### Computed values of formation energy and net spin moment per atom outside the frozen 4f shells for crystals of space group P6/mmm that contain boron

Listed in the table are the formation energy and net spin moment per atom outside the frozen 4f shells of 9 crystals of space group P6/mmm that contain boron, computed with PBE using the VASP 6.6.1 code.

```json
[
  {"crystal": "Dy3Ni13B2", "formation energy (eV/atom)": -0.440, "net moment per atom, without frozen 4f (μB)": 0.085},
  {"crystal": "Dy2Co7B3", "formation energy (eV/atom)": -0.407, "net moment per atom, without frozen 4f (μB)": 0.315},
  {"crystal": "Nd2Ni9B6", "formation energy (eV/atom)": -0.329, "net moment per atom, without frozen 4f (μB)": 0.000},
  {"crystal": "Er3Mn3Co8B4", "formation energy (eV/atom)": -0.310, "net moment per atom, without frozen 4f (μB)": 0.656},
  {"crystal": "SmCo4B", "formation energy (eV/atom)": -0.252, "net moment per atom, without frozen 4f (μB)": 0.621},
  {"crystal": "Ho2Mn9B4C2", "formation energy (eV/atom)": -0.197, "net moment per atom, without frozen 4f (μB)": 0.909},
  {"crystal": "PrCo4B", "formation energy (eV/atom)": -0.193, "net moment per atom, without frozen 4f (μB)": 0.610},
  {"crystal": "Sm3Fe13B2", "formation energy (eV/atom)": -0.119, "net moment per atom, without frozen 4f (μB)": 1.436},
  {"crystal": "Pr2Nd3Mn19B6", "formation energy (eV/atom)": -0.088, "net moment per atom, without frozen 4f (μB)": 0.647}
]
```

If you sort the table by net spin moment per atom outside the frozen 4f shells, you will find that a larger net spin moment per atom outside the frozen 4f shells generally means a higher formation energy. Er3Mn3Co8B4 and PrCo4B are an example that does not fit. Although the net spin moment per atom outside the frozen 4f shells of Er3Mn3Co8B4 is larger (0.656 μB, versus 0.610 μB for PrCo4B), its formation energy is lower (-0.310 eV/atom, versus -0.193 eV/atom). The formation energy ranges from -0.440 eV/atom for Dy3Ni13B2 up to -0.088 eV/atom for Pr2Nd3Mn19B6. Er3Mn3Co8B4 and Pr2Nd3Mn19B6 have nearly the same net spin moment per atom outside the frozen 4f shells, 0.656 μB and 0.647 μB, but clearly different values of formation energy: -0.310 eV/atom and -0.088 eV/atom.